# Calculated effective electron mass, ionisation energy, electron affinity and band gap for single layers

For 10 single layers, the table gives the effective electron mass, ionisation energy, electron affinity and band gap as calculated with r2SCAN+D4 using VASP.

| crystal | electron mass (mₑ) | ionisation energy (eV) | electron affinity (eV) | band gap (eV) |
|---|---|---|---|---|
| Sb2S3 | 0.17 | 6.0 | 5.025 | 0.927 |
| Sb2AsPS8 | 0.54 | 5.8 | 4.612 | 1.193 |
| Sb2TeSe2 | 0.12 | 5.6 | 4.592 | 1.033 |
| Bi2Te3 | 0.11 | 5.6 | 4.336 | 1.292 |
| Tl2O | 0.14 | 5.0 | 3.785 | 1.231 |
| GaSe | 0.17 | 6.1 | 3.514 | 2.538 |
| AlSe | 0.35 | 5.3 | 3.369 | 1.941 |
| Na2O | 0.65 | 2.6 | 1.280 | 1.336 |
| Rb2O | 0.63 | 1.4 | 0.914 | 0.474 |
| Cs2O | 0.67 | 1.7 | 0.772 | 0.914 |

The electron affinity mostly falls as the effective electron mass rises across the table. One exception is Sb2S3. It has a larger effective electron mass than Bi2Te3, 0.17 mₑ against 0.11 mₑ, but a larger electron affinity, 5.025 eV against 4.336 eV. A further exception: Sb2AsPS8 has a larger effective electron mass than Tl2O (0.54 mₑ against 0.14 mₑ), while the electron affinity of Sb2AsPS8 (4.612 eV) is larger than that of Tl2O (3.785 eV). Cs2O has the largest effective electron mass in the table (0.67 mₑ). The smallest belongs to Bi2Te3 (0.11 mₑ).